# Band gap, ionisation energy and electron affinity of sheets that contain bismuth

The following data cover 12 sheets that contain bismuth. For each crystal they give the band gap, ionisation energy and electron affinity, calculated with r2SCAN in VASP. The atomic positions and cell shapes had been optimised with PBE+D3(BJ) in advance.

```
crystal,form,band gap (eV),ionisation energy (eV),electron affinity (eV)
BiSb3Te2Se4,2 layers,0.697,5.3,4.64
Bi2Te2Se,"parallel, Te over Se",0.706,5.2,4.50
Bi2Se3,2 layers,0.750,5.8,5.01
MnBi2Te4,2 layers,0.771,4.7,3.94
MnBiSbTe4,single layer,0.788,4.7,3.92
LaBiS2O,2 layers,0.834,5.3,4.46
Bi2TeSe2,3 layers,0.910,5.7,4.75
Bi2Sb4Te6Se3,single layer,1.000,5.2,4.23
BiSb3Te6,single layer,1.028,5.1,4.11
BiSbS3,single layer,1.038,6.1,5.05
Bi2Te3,single layer,1.370,5.6,4.20
NaBiCl4,2 layers,3.146,7.8,4.70
```

The electron affinity ranges from 3.92 eV for MnBiSbTe4 to 5.05 eV for BiSbS3. The data show a tendency for the ionisation energy and the electron affinity to move together. A crystal with a higher ionisation energy mostly has a larger electron affinity. The trend does not hold for Bi2Te3 relative to Bi2Te2Se. The ionisation energy is higher for Bi2Te3 (5.6 eV) than for Bi2Te2Se (5.2 eV). The electron affinity of Bi2Te3 (4.20 eV) is nonetheless smaller than that of Bi2Te2Se (4.50 eV).